# Calculated volume per atom and density for elemental crystals

Below you will find 9 elemental crystals, each with its volume per atom and density as calculated in VASP with RPBE+D3(BJ).

```
crystal,structure,volume per atom (Å³),density (g/cm³)
C,P6_3/mmc,5.5,3.6
Ni,fcc,9.6,10.2
Co,hcp,9.7,10.1
Co,P6_3/mmc,9.7,10.1
Ir,fcc,13.0,24.6
Pt,bcc,13.6,23.9
Mo,bcc,13.6,11.7
Si,P6_3/mmc,18.5,2.5
Sn,diamond,31.8,6.2
```

The density ranges from 2.5 g/cm³ for Si up to 24.6 g/cm³ for Ir. Knowing the volume per atom of a crystal here tells you little about its density. The density follows directly from two numbers: the mean atomic mass and the volume per atom. Divide the first by the second, using u and Å³, and multiply by 1.6605 for g/cm³.